### Table of crystals that contain lanthanum with their density, formation energy and mean nearest-neighbour distance

Below you'll find density, formation energy and mean nearest-neighbour distance for 7 crystals that contain lanthanum. These are calculated values (r2SCAN, run in VASP).

| crystal | density (g/cm³) | formation energy (eV/atom) | mean nearest-neighbour distance (Å) |
|---|---|---|---|
| LiLaV2O7 (I-4m2) | 4.6 | -2.872 | 1.906 |
| LaSc2AlO6 (P4/mmm) | 4.5 | -2.716 | 2.166 |
| KLaHfTiO6 (F-43m) | 6.5 | -3.450 | 2.136 |
| La2AsN (Fd-3m) | 6.4 | -1.558 | 2.809 |
| La2GePbO6 (P4/mmm) | 7.5 | -2.099 | 2.161 |
| LaPdSn (half-Heusler) | 7.5 | -0.873 | 2.971 |
| LaYTe2O2 (Aea2) | 6.4 | -2.558 | 2.492 |

LaPdSn has the largest mean nearest-neighbour distance in the table (2.971 Å), and LiLaV2O7 has the smallest mean nearest-neighbour distance (1.906 Å). There is a general tendency for the formation energy to be higher where the mean nearest-neighbour distance is larger, with some exceptions. It doesn't hold for LaSc2AlO6 and La2GePbO6. With 2.166 Å against 2.161 Å, LaSc2AlO6 has the larger mean nearest-neighbour distance of the two, yet its formation energy (-2.716 eV/atom) is lower than that of La2GePbO6 (-2.099 eV/atom). Compare KLaHfTiO6 (mean nearest-neighbour distance 2.136 Å, formation energy -3.450 eV/atom) with La2GePbO6 (mean nearest-neighbour distance 2.161 Å, formation energy -2.099 eV/atom): close in the first, clearly apart in the second.